## Table of formation energy, density of states near the Fermi level, lattice parameter b and lattice parameter a for crystals of space group Pm that contain ruthenium

This log entry collects the formation energy, density of states near the Fermi level, lattice parameter b and lattice parameter a of 6 crystals of space group Pm that contain ruthenium, calculated at the PBE level in Quantum ESPRESSO.

```
crystal     formation energy (eV/atom)  DOS within 0.2 eV of the Fermi level (states/eV per atom)   b (Å)   a (Å)
PtIrRu2Si4                     -0.6608                                                        0.3  3.0774  5.6802
PdPt2RuSi4                     -0.6558                                                        0.3  3.5108  5.5145
CoPtRu2Si4                     -0.6039                                                        0.4  3.0562  5.5933
CoNiRu2Si4                     -0.5323                                                        0.3  2.9840  5.5219
Ni3RuSi3Ge                     -0.4642                                                        0.3  3.1087  5.4820
Al4NiPtRu2                     -0.4323                                                        0.6  2.8877  6.2029
```

On the whole, lattice parameter a and lattice parameter b move in opposite directions. Where the lattice parameter a is larger, the lattice parameter b is mostly smaller. An exception is PtIrRu2Si4 against CoNiRu2Si4. Its lattice parameter a is larger (5.6802 Å against 5.5219 Å), yet its lattice parameter b is larger (3.0774 Å against 2.9840 Å). Al4NiPtRu2 has the largest lattice parameter a of the set, 6.2029 Å, while the smallest lattice parameter a is that of Ni3RuSi3Ge, 5.4820 Å.